## Table of formation energy, density and mean nearest-neighbour distance for crystals of space group P4/mmm that contain lead

We look at 13 crystals of space group P4/mmm that contain lead in this table. The formation energy, density and mean nearest-neighbour distance were calculated with PET-OMat-S, using UPET.

| crystal | formation energy (eV/atom) | density (g/cm³) | mean nearest-neighbour distance (Å) |
|---|---|---|---|
| MgPbBi2 | 0.00 | 9.1 | 3.312 |
| PbSb | 0.12 | 8.5 | 3.154 |
| SnPbTeSe | -0.39 | 6.9 | 3.165 |
| CaPb | -0.53 | 6.8 | 3.454 |
| CsPb4As3 | -0.08 | 6.8 | 3.172 |
| CdPbS2 | -0.46 | 6.6 | 2.887 |
| BaSn2PbSe6 | -0.47 | 5.8 | 2.873 |
| ZnCoPb2S4 | -0.24 | 5.4 | 2.399 |
| Cs2CdPbBr2Cl4 | -1.58 | 4.1 | 2.971 |
| Rb2SnPbBr6 | -1.34 | 3.9 | 3.193 |
| K2SnPbI6 | -0.99 | 3.9 | 3.400 |
| K2SnPbBr6 | -1.30 | 3.5 | 3.182 |
| K2SnPbCl6 | -1.56 | 2.8 | 3.032 |

Of all crystals here, PbSb has the highest formation energy: 0.12 eV/atom. Cs2CdPbBr2Cl4 has the lowest formation energy: -1.58 eV/atom. Compare the formation energy with the density. On the whole, a higher formation energy comes with a higher density. The tendency does not always hold. For ZnCoPb2S4 the formation energy is -0.24 eV/atom, for CaPb it is -0.53 eV/atom. The density of ZnCoPb2S4 is 5.4 g/cm³, which is lower than the 6.8 g/cm³ of CaPb.